This table gathers calculated change in volume per atom, distance to the site's neighbours and maximum gap near the Fermi level for 12 germanium-doped crystals. The calculations were done in the unnamed code with r2SCAN.

```json
[
  {"crystal": "SiO2", "crystal structure": "I-42d", "defect": "Ge-doped, cell of 24 atoms", "change in volume (%)": 3.80, "mean distance to neighbours (Å)": 2.4107, "max. gap near the Fermi level (eV)": 2.5},
  {"crystal": "CaO", "crystal structure": "rock salt", "defect": "Ge-doped, cell of 54 atoms", "change in volume (%)": 3.51, "mean distance to neighbours (Å)": 2.6531, "max. gap near the Fermi level (eV)": 1.5},
  {"crystal": "ZrO2", "crystal structure": "P2_1/c", "defect": "Ge-doped, cell of 24 atoms", "change in volume (%)": 3.38, "mean distance to neighbours (Å)": 2.3497, "max. gap near the Fermi level (eV)": 1.9},
  {"crystal": "SiC", "crystal structure": "P6_3mc", "defect": "Ge-doped, cell of 32 atoms", "change in volume (%)": 0.91, "mean distance to neighbours (Å)": 1.9522, "max. gap near the Fermi level (eV)": 2.6},
  {"crystal": "CdSe", "crystal structure": "wurtzite", "defect": "Ge-doped, cell of 36 atoms", "change in volume (%)": 0.53, "mean distance to neighbours (Å)": 2.7084, "max. gap near the Fermi level (eV)": 0.7},
  {"crystal": "LiInTl2F6", "crystal structure": "Fm-3m", "defect": "Ge-doped, cell of 40 atoms", "change in volume (%)": 0.20, "mean distance to neighbours (Å)": 1.8130, "max. gap near the Fermi level (eV)": 4.4},
  {"crystal": "Ga3As2P", "crystal structure": "I-4m2", "defect": "Ge-doped, cell of 30 atoms", "change in volume (%)": 0.13, "mean distance to neighbours (Å)": 2.4093, "max. gap near the Fermi level (eV)": 1.3},
  {"crystal": "TiO2", "crystal structure": "I4_1/amd", "defect": "Ge-doped, cell of 54 atoms", "change in volume (%)": -0.40, "mean distance to neighbours (Å)": 1.8968, "max. gap near the Fermi level (eV)": 2.6},
  {"crystal": "La3Au3Bi4", "crystal structure": "I-43d", "defect": "Ge-doped, cell of 40 atoms", "change in volume (%)": -0.79, "mean distance to neighbours (Å)": 2.6596, "max. gap near the Fermi level (eV)": 0.5},
  {"crystal": "SnO2", "crystal structure": "Pa-3", "defect": "Ge-doped, cell of 48 atoms", "change in volume (%)": -1.45, "mean distance to neighbours (Å)": 1.9487, "max. gap near the Fermi level (eV)": 1.5},
  {"crystal": "Sc3InN4", "crystal structure": "C2/m", "defect": "Ge-doped, cell of 32 atoms", "change in volume (%)": -1.99, "mean distance to neighbours (Å)": 2.1372, "max. gap near the Fermi level (eV)": 1.2},
  {"crystal": "Ba2In2O5", "crystal structure": "Ima2", "defect": "Ge-doped, cell of 36 atoms", "change in volume (%)": -2.52, "mean distance to neighbours (Å)": 1.9849, "max. gap near the Fermi level (eV)": 1.3}
]
```

The largest maximum gap near the Fermi level belongs to Ge-doped LiInTl2F6 (4.4 eV). The smallest maximum gap near the Fermi level belongs to Ge-doped La3Au3Bi4 (0.5 eV). The maximum gap near the Fermi level and the distance to the site's neighbours mostly move in opposite directions here. The tendency does not hold everywhere. Compare Ge-doped SiO2 and Ge-doped Ba2In2O5: the maximum gap near the Fermi level is 2.5 eV for Ge-doped SiO2 and 1.3 eV for Ge-doped Ba2In2O5, while the distance to the site's neighbours is 2.4107 Å for Ge-doped SiO2 and 1.9849 Å for Ge-doped Ba2In2O5, so the distance to the site's neighbours of Ge-doped SiO2 is larger. A similar exception appears for Ge-doped CaO and Ge-doped Sc3InN4. Here the maximum gap near the Fermi level of Ge-doped CaO is larger, 1.5 eV against 1.2 eV for Ge-doped Sc3InN4, but the distance to the site's neighbours of Ge-doped CaO is larger: 2.6531 Å compared with 2.1372 Å.